Calculated density of states near the Fermi level and substitution energy of lead-doped crystals

The following table collects calculated values of the density of states near the Fermi level and substitution energy for 10 lead-doped crystals. Each value was obtained with PBEsol, as implemented in Quantum ESPRESSO.

| crystal | crystal structure | defect | DOS within 0.4 eV of the Fermi level (states/eV per atom) | substitution energy (eV) |
|---|---|---|---|---|
| Zr3CN2 | P-3m1 | Pb-doped, cell of 24 atoms | 0.24 | 6.8 |
| TaB2 | P6/mmm | Pb-doped, cell of 24 atoms | 0.35 | 8.2 |
| ZrHfCN | R3m | Pb-doped, cell of 28 atoms | 0.25 | 7.5 |
| Zr2Hf2C3N | R-3m | Pb-doped, cell of 32 atoms | 0.20 | 7.6 |
| Ga4Sb3P | P-43m | Pb-doped, cell of 32 atoms | 0.13 | 1.3 |
| Zr4Ti4N5 | P-4m2 | Pb-doped, cell of 26 atoms | 0.55 | 2.3 |
| SrAl2InAs | P3m1 | Pb-doped, cell of 30 atoms | 0.35 | 0.9 |
| MgNi2Sb | Heusler | Pb-doped, cell of 32 atoms | 0.47 | 0.8 |
| In3Sb2As | P3m1 | Pb-doped, cell of 24 atoms | 0.13 | 0.9 |
| AlB2 | P6/mmm | Pb-doped, cell of 54 atoms | 0.12 | 5.0 |

The substitution energy and the density of states near the Fermi level appear to vary independently of each other within this set. The density of states near the Fermi level ranges from 0.12 states/eV per atom for Pb-doped AlB2 to 0.55 states/eV per atom for Pb-doped Zr4Ti4N5.

All defects are taken as neutral. The energies are given for atoms exchanged with the pure elements.